This table holds the minimum direct gaps of 14 crystals of three elements, calculated with revTPSS in VASP. The geometries come from an earlier relaxation with PBE+D3(BJ). The mean atomic mass in the table is not a calculated result. It follows from the formula.

| crystal | structure | mean atomic mass (u) | minimum direct gap (eV) |
|---|---|---|---|
| SnPbAs2 | R3m | 118.94 | 0.45 |
| WMoSe4 | Pmma | 99.28 | 1.06 |
| W2SeS3 | P3m1 | 90.47 | 1.47 |
| BiClO | P4/nmm | 86.81 | 2.93 |
| In2SeS | Pm | 85.17 | 0.66 |
| Mo4Se7S | P3m1 | 80.72 | 1.03 |
| W3MoS8 | Imm2 | 75.33 | 1.53 |
| Zr2Se3S | Cm | 75.24 | 0.24 |
| MoSeS | R3m | 68.99 | 1.68 |
| MoSeS | P-6m2 | 68.99 | 0.91 |
| ZrHfS4 | C2/m | 66.33 | 0.75 |
| HfTiS4 | P-3m1 | 59.10 | 0.40 |
| NbSbCl8 | Cmmm | 49.83 | 0.78 |
| ZnSiO3 | C2/m | 28.29 | 2.79 |

There is no clear tendency linking minimum direct gap and mean atomic mass among these entries.